**Crystals that contain copper and their volume per atom, Fermi velocity, density of states near the Fermi level and formation energy**

This table collects calculated volume per atom, Fermi velocity, density of states near the Fermi level and formation energy for 9 crystals that contain copper, obtained with LDA as implemented in Quantum ESPRESSO.

| crystal | structure | volume per atom (Å³) | mean Fermi velocity (×10⁵ m/s) | DOS within 0.2 eV of the Fermi level (states/eV per atom) | formation energy (eV/atom) |
|---|---|---|---|---|---|
| CuHg3 | Fm-3m | 18.38 | 10.72 | 0.307 | 0.2135 |
| CuMo3 | Cu3Au type | 13.96 | 6.30 | 0.571 | 0.1758 |
| CuRu3 | P-6m2 | 12.76 | 5.31 | 0.694 | 0.1238 |
| NiCu | R-3m | 10.36 | 3.68 | 0.803 | 0.0061 |
| CuSn | NiAs type | 17.66 | 11.68 | 0.320 | -0.0654 |
| CuSe | rock salt | 15.54 | 8.96 | 0.464 | -0.0830 |
| TaAl2Cu | P4/mmm | 14.15 | 6.63 | 0.251 | -0.2687 |
| TaCuIr2 | P4/mmm | 13.87 | 5.76 | 0.184 | -0.4109 |
| AlCuPt2 | P4/mmm | 13.27 | 6.02 | 0.179 | -0.7210 |

At 0.2135 eV/atom, the formation energy of CuHg3 is the highest in the table, while AlCuPt2 has the lowest, -0.7210 eV/atom. Crystals with a higher formation energy mostly have a higher density of states near the Fermi level as well. Compared with NiCu, CuHg3 has the higher formation energy (0.2135 eV/atom against 0.0061 eV/atom), but its density of states near the Fermi level, 0.307 states/eV per atom, is lower than the 0.803 states/eV per atom of NiCu.